The table covers 14 point defects in crystals that contain vanadium. Its columns give the maximum gap near the Fermi level and maximum atomic spin moment, computed with PBEsol in VASP 6.6.1.

| crystal | crystal structure | defect | max. gap near the Fermi level (eV) | max. spin moment of an atom (μB) |
|---|---|---|---|---|
| LiMgVO4 | Cmcm | Cd-doped, cell of 28 atoms | 3.0 | 0.5 |
| CaV2O6 | C2/m | Ti-doped, cell of 27 atoms | 2.6 | 0.4 |
| Li2VAlO4 | Pmmn | Li vacancy, cell of 31 atoms | 2.3 | 1.6 |
| Lu2NbVO8 | I-4 | Eu-doped, cell of 24 atoms | 2.1 | 6.0 |
| TaVO5 | P4/nmm | Ti-doped, cell of 28 atoms | 2.0 | 0.1 |
| LiVPO5 | Pnma | Mg-doped, cell of 32 atoms | 1.9 | 1.2 |
| NaV3O8 | P2_1/m | 16.7% Hf | 1.3 | 0.4 |
| Rb4VGaF12 | P-3m1 | Rb interstitial, cell of 37 atoms | 1.2 | 0.7 |
| NbVO5 | Cc | 3.33% N | 1.0 | 0.5 |
| Hf2TiVO8 | Pm | P-doped, cell of 24 atoms | 0.8 | 0.8 |
| Ta3VO10 | Amm2 | 5% N | 0.7 | 0.4 |
| VPbO3 | P4mm | N-doped, cell of 30 atoms | 0.6 | 0.8 |
| VPO5 | C2/m | P vacancy, cell of 27 atoms | 0.6 | 0.5 |
| VAlSe4 | I-4 | V-on-Al antisite, +1.2% biaxial strain in the (001) plane, cell of 30 atoms | 0.3 | 0.9 |

These crystals show no clear relation between maximum gap near the Fermi level and maximum atomic spin moment.